We computed the volume per atom and density of 14 crystals of space group Pmm2 at the MACE-MPA-0 level in MACE, and the table gathers the values. The mean atomic mass is not produced by the calculations but is fixed by the formula.

| crystal | volume per atom (Å³) | mean atomic mass (u) | density (g/cm³) |
|---|---|---|---|
| Sc3Al2InN6 | 10.783 | 32 | 5.0 |
| HfSi2GeO8 | 9.565 | 36 | 6.3 |
| MnFe2CoPt8 | 14.719 | 149 | 16.8 |
| Hf2Ti5NbSi8 | 15.602 | 57 | 6.1 |
| Fe3Ni5 | 11.360 | 58 | 8.4 |
| Y2Sc3Al2InN8 | 11.819 | 37 | 5.2 |
| Ba2LaTlCu2O7 | 15.436 | 66 | 7.1 |
| SrHgPBr | 32.333 | 100 | 5.1 |
| BaSrHfTiO6 | 13.770 | 55 | 6.6 |
| CoAgAu2 | 16.538 | 140 | 14.1 |
| NiAg2PtMo4 | 15.432 | 107 | 11.5 |
| CsRb6Na5O12 | 19.858 | 40 | 3.3 |
| Al3GaAsP3 | 21.359 | 40 | 3.1 |
| Ta3Nb3Pb2 | 19.119 | 154 | 13.4 |

- Crystals with a higher mean atomic mass mostly show a higher density too, although not every pair need follow this.
- One departure concerns SrHgPBr and BaSrHfTiO6. With 100 u, SrHgPBr has a higher mean atomic mass than BaSrHfTiO6 with 55 u, but its density is lower: 5.1 g/cm³ compared with 6.6 g/cm³.
- The lower density of SrHgPBr comes from its larger volume per atom. It has 32.333 Å³, compared with 13.770 Å³ for BaSrHfTiO6, and this outweighs its heavier atoms.
- A second exception is CsRb6Na5O12, which has a higher mean atomic mass than HfSi2GeO8 (40 u against 36 u), yet its density is lower than that of HfSi2GeO8 (3.3 g/cm³ against 6.3 g/cm³).
- Since density is the mean atomic mass divided by the volume per atom, the more spacious packing of CsRb6Na5O12 (19.858 Å³, against 9.565 Å³ for HfSi2GeO8) explains why it is less dense despite its heavier atoms.
- Of the crystals listed, 3 contain aluminium. Their density averages 4.4 g/cm³, against 9.0 g/cm³ for the remaining ones.